# Density and formation energy across crystals of four elements

Table entries give the density and formation energy for 8 crystals of four elements. These values come from HSE06 calculations carried out in VASP.

| crystal | density (g/cm³) | formation energy (eV/atom) |
|---|---|---|
| ZnSiSbP (I2_12_12_1) | 4.4 | -0.131 |
| ZnAg2SiTe4 (I-4) | 5.7 | -0.295 |
| B8SbAsP6 (Amm2) | 3.9 | -0.295 |
| In4CdP4S (R3m) | 4.7 | -0.403 |
| InCdAsTe (R3m) | 5.7 | -0.434 |
| Cd4TeSeS2 (I-4) | 5.2 | -0.691 |
| ZnAgAsO4 (I-4) | 4.9 | -1.185 |
| KNaNb2O6 (Pmma) | 4.6 | -2.630 |

The formation energy ranges from -2.630 eV/atom for KNaNb2O6 to -0.131 eV/atom for ZnSiSbP. No clear trend connects the formation energy with the density here. The 3 crystals that contain phosphorus have a mean formation energy of -0.276 eV/atom. For the others, the mean is -1.047 eV/atom.